Crystals that contain potassium: degree of spin polarisation near the Fermi level, band gap and volume per atom

Here is what I got for 6 crystals that contain potassium. The table lists their degree of spin polarisation near the Fermi level, band gap and volume per atom, all calculated with PBE in VASP 6.6.1.

```json
[
  {"crystal": "KGdCr2O6 (P4/mmm)", "degree of spin polarisation (%)": 100, "band gap (eV)": 0.0, "volume per atom (Å³)": 11.1},
  {"crystal": "KCa2OsO6 (Fm-3m)", "degree of spin polarisation (%)": 33, "band gap (eV)": 0.0, "volume per atom (Å³)": 15.3},
  {"crystal": "KNi2S2 (I4/mmm)", "degree of spin polarisation (%)": 12, "band gap (eV)": 0.0, "volume per atom (Å³)": 18.4},
  {"crystal": "KFe2As2 (I4/mmm)", "degree of spin polarisation (%)": 65, "band gap (eV)": 0.0, "volume per atom (Å³)": 19.9},
  {"crystal": "K2ZrNiO4 (F-43m)", "degree of spin polarisation (%)": 95, "band gap (eV)": 0.0, "volume per atom (Å³)": 21.9},
  {"crystal": "K2OsI5Br (I4mm)", "degree of spin polarisation (%)": 99, "band gap (eV)": 0.0, "volume per atom (Å³)": 39.6}
]
```

The degree of spin polarisation near the Fermi level tells you little about the volume per atom in this table. I don't see a consistent pattern. KGdCr2O6 and K2OsI5Br have nearly the same degree of spin polarisation near the Fermi level (100 % and 99 %), but their volume per atom differs clearly: 11.1 Å³ against 39.6 Å³.

I would expect the measured band gaps to be larger, since PBE usually underestimates them. Because PBE usually overestimates volumes slightly, the densities here are likely a little low. These results don't settle whether each crystal can be made, and some of them are purely hypothetical.